The table lists the formation energy, volume per atom, density and density of states near the Fermi level of 11 crystals that contain titanium, calculated with PBE in GPAW 26.7.0.

```
crystal           formation energy (eV/atom)  volume per atom (Å³)  density (g/cm³)  DOS within 0.2 eV of the Fermi level (states/eV per atom)
TiVO4 (Cmmm)                           -2.61                10.434             4.32                                                        0.5
LiTiO3 (P4mm)                          -2.21                11.866             2.88                                                        0.5
Ti4TeO3 (P-6m2)                        -1.60                12.328             6.18                                                        0.9
Sr2TiMoS6 (I4/m)                       -1.32                21.310             3.99                                                        0.4
Ti2C (R-3m)                            -0.69                13.233             4.51                                                        0.6
TiAlCoPt (P4mm)                        -0.68                14.052             9.72                                                        0.9
TiMoSi2 (Pmc2_1)                       -0.49                14.540             5.71                                                        0.8
TiAgPt2 (P4/mmm)                       -0.46                15.948            14.21                                                        1.1
TiWSi2 (P-6m2)                         -0.27                15.017             7.96                                                        0.4
TiTaAl3Ag (Amm2)                       -0.20                16.551             6.98                                                        0.5
TiCu (P4/mmm)                          -0.06                14.370             6.44                                                        1.3
```

TiCu has the highest formation energy in the table (-0.06 eV/atom), and TiVO4 has the lowest formation energy (-2.61 eV/atom). The data show a general trend of formation energy rising with density. TiAlCoPt deviates from this trend: its density (9.72 g/cm³) exceeds that of TiCu (6.44 g/cm³), yet its formation energy (-0.68 eV/atom) is lower than that of TiCu (-0.06 eV/atom). Ti4TeO3 and Ti2C also depart from the trend. Ti4TeO3 has the higher density (6.18 g/cm³ against 4.51 g/cm³), but its formation energy is lower than that of Ti2C (-1.60 eV/atom against -0.69 eV/atom). Crystals that contain oxygen (3 in total) show a mean formation energy of -2.14 eV/atom, compared with -0.52 eV/atom for the others. The densities reported here are likely slightly low, since PBE usually gives volumes slightly above measured ones.